## Calculated formation energy, density and volume per atom of crystals that contain thorium

For 9 crystals that contain thorium we computed the formation energy, density and volume per atom at the PET-OMat-S level in UPET 0.3.1. The results are given in the following table.

| crystal | structure | formation energy (eV/atom) | density (g/cm³) | volume per atom (Å³) |
|---|---|---|---|---|
| ThPt5 | P6/mmm | -0.828 | 17.829 | 18.744 |
| ThAu2 | P6/mmm | -0.744 | 15.186 | 22.816 |
| Th2CoAu3 | P-6m2 | -0.488 | 13.922 | 22.143 |
| ThN | rock salt | -1.626 | 11.809 | 17.299 |
| ThWB4 | Cmmm | -0.539 | 11.123 | 11.423 |
| ThCo2 | I4/mmm | 0.168 | 10.723 | 18.063 |
| ThFe3 | R-3m | -0.029 | 10.520 | 15.768 |
| ThFe2H2 | P6/mmm | -0.135 | 9.890 | 11.610 |
| ThMg2 | cubic Laves | 0.011 | 5.961 | 26.061 |

As a rule of thumb for this table, the higher the density, the lower the formation energy, although the trend is not strict. The trend does not hold for ThAu2 and ThN. The density is 15.186 g/cm³ for ThAu2 and 11.809 g/cm³ for ThN, while the formation energy is -0.744 eV/atom for ThAu2, which is higher than the -1.626 eV/atom of ThN.

A further exception shows up for ThCo2 and ThFe2H2. With 10.723 g/cm³ against 9.890 g/cm³, ThCo2 has the higher density of the two, while its formation energy (0.168 eV/atom) is higher than that of ThFe2H2 (-0.135 eV/atom). The density is highest for ThPt5 (17.829 g/cm³) and lowest for ThMg2 (5.961 g/cm³).